## Volume per atom, formation energy and minimum optical phonon frequency of crystals that contain lead

For 10 crystals that contain lead, volume per atom, formation energy and minimum optical phonon frequency were calculated with PET-OMAD-S+D3(BJ) in UPET and are tabulated below.

```json
[
  {"crystal": "CsPbIBr2", "structure": "Amm2", "volume per atom (Å³)": 41.61, "formation energy (eV/atom)": -1.402, "min. optical phonon at Γ (cm⁻¹)": -27.9},
  {"crystal": "Cs2SnPbI6", "structure": "Pmc2_1", "volume per atom (Å³)": 39.70, "formation energy (eV/atom)": -1.320, "min. optical phonon at Γ (cm⁻¹)": 19.5},
  {"crystal": "Si5PbN8", "structure": "Pm", "volume per atom (Å³)": 11.17, "formation energy (eV/atom)": -0.823, "min. optical phonon at Γ (cm⁻¹)": 67.8},
  {"crystal": "SrPbAsI", "structure": "Pmm2", "volume per atom (Å³)": 43.15, "formation energy (eV/atom)": -0.645, "min. optical phonon at Γ (cm⁻¹)": -46.1},
  {"crystal": "SrPbPI", "structure": "Pmm2", "volume per atom (Å³)": 41.33, "formation energy (eV/atom)": -0.639, "min. optical phonon at Γ (cm⁻¹)": -42.9},
  {"crystal": "SiGePbN4", "structure": "Pm", "volume per atom (Å³)": 12.60, "formation energy (eV/atom)": -0.028, "min. optical phonon at Γ (cm⁻¹)": 42.4},
  {"crystal": "Si5PbC6", "structure": "P31m", "volume per atom (Å³)": 11.17, "formation energy (eV/atom)": 0.045, "min. optical phonon at Γ (cm⁻¹)": 157.4},
  {"crystal": "Si5PbC6", "structure": "Cm", "volume per atom (Å³)": 11.26, "formation energy (eV/atom)": 0.112, "min. optical phonon at Γ (cm⁻¹)": 99.3},
  {"crystal": "Si5PbC6", "structure": "P3m1", "volume per atom (Å³)": 11.28, "formation energy (eV/atom)": 0.129, "min. optical phonon at Γ (cm⁻¹)": 63.1},
  {"crystal": "SnPbSb2", "structure": "R3m", "volume per atom (Å³)": 37.76, "formation energy (eV/atom)": 0.233, "min. optical phonon at Γ (cm⁻¹)": 16.6}
]
```

Crystals with a larger volume per atom mostly have a lower minimum optical phonon frequency. CsPbIBr2 and SrPbPI run against this trend. The volume per atom of CsPbIBr2 is larger (41.61 Å³ against 41.33 Å³), but its minimum optical phonon frequency is higher (−27.9 cm⁻¹ against −42.9 cm⁻¹).

Similar volume per atom (11.17 Å³ for Si5PbC6 (P31m), 11.28 Å³ for Si5PbC6 (P3m1)) does not imply similar minimum optical phonon frequency here: 157.4 cm⁻¹ against 63.1 cm⁻¹. Among these crystals, Si5PbC6 (P31m) shows the highest minimum optical phonon frequency and SrPbAsI the lowest, with 157.4 cm⁻¹ and −46.1 cm⁻¹. A mean minimum optical phonon frequency of 106.6 cm⁻¹ holds for the 3 crystals that contain carbon, compared with 4.2 cm⁻¹ for the others.

In the phonon table, a negative frequency stands for an imaginary one, which shows that the structure is not stable in this form.